# Crystals of space group C222 that contain phosphorus and their calculated shear modulus, lattice parameter b and lattice parameter a

For 6 crystals of space group C222 that contain phosphorus we calculated the shear modulus, lattice parameter b and lattice parameter a with SevenNet-0, using SevenNet 0.13.0, and the results are collected in the table below.

```
crystal      shear modulus (GPa)  b (Å)  a (Å)
In6SbAsP4                   19.9  18.54   6.07
Ga6P5N                      30.1  16.07   5.37
Al6P5N                      36.0  15.87   5.31
In6P5N                      22.9  17.31   5.81
Al4Ga2As4PN                 27.1  16.48   5.43
In6AsP5                     27.6  17.96   5.98
```

The lattice parameter a is largest for In6SbAsP4 (6.07 Å) and smallest for Al6P5N (5.31 Å). The ranking by lattice parameter a and the ranking by lattice parameter b coincide for every crystal in the table. Going down the group in the series Al6P5N 5.31 Å, Ga6P5N 5.37 Å, In6P5N 5.81 Å, the lattice parameter a rises at every step. Taken as a group, the 3 crystals that contain indium average 5.95 Å in lattice parameter a, against 5.37 Å for all other entries.